**Band gaps of crystals of space group P4_2/nmc that contain oxygen**

The band gaps of 6 crystals of space group P4_2/nmc that contain oxygen were calculated with LDA in GPAW, and the results are collected in the following table. We start from structures that had already been relaxed with PBEsol. Only the mean atomic mass does not stem from the calculations, since the formula already determines it.

```
crystal  mean atomic mass (u)  band gap (eV)
HfO2                       70          4.430
CsClO4                     39          5.526
RbClO4                     31          5.420
KClO4                      23          5.399
NaClO4                     20          4.948
LiClO4                     18          5.416
```

No clear connection between the band gap and the mean atomic mass can be read from these values. The band gap is largest for CsClO4, at 5.526 eV, and smallest for HfO2, at 4.430 eV.